The table below lists the density, volume per atom, elastic constant C13 and band gap of 9 crystals that contain tellurium, all calculated with r2SCAN+rVV10 in VASP 6.6.1.

| crystal | structure | density (g/cm³) | volume per atom (Å³) | C13 (GPa) | band gap (eV) |
|---|---|---|---|---|---|
| WMoTe2S2 | P-6m2 | 7.7 | 21.6 | 12.14 | 0.000 |
| PtTeSe | P3m1 | 9.8 | 22.7 | 35.74 | 0.000 |
| MoTeSe | R3m | 7.3 | 23.1 | 15.36 | 0.824 |
| ScTe | NiAs type | 5.6 | 25.5 | 61.25 | 0.000 |
| As2Te2Se | R-3m | 6.0 | 26.7 | 18.55 | 0.584 |
| MgSnTe2 | P4/mmm | 5.7 | 29.1 | 12.38 | 0.000 |
| MgCdHgTe3 | P3m1 | 5.8 | 34.4 | 28.05 | 0.675 |
| CdTe | wurtzite | 5.7 | 34.7 | 28.84 | 1.210 |
| HgTe | wurtzite | 7.8 | 35.0 | 28.41 | 0.000 |

No crystal in the table exceeds the elastic constant C13 of ScTe, at 61.25 GPa, and none falls below that of WMoTe2S2, at 12.14 GPa. Whatever the volume per atom, the elastic constant C13 seems to go its own way in this table.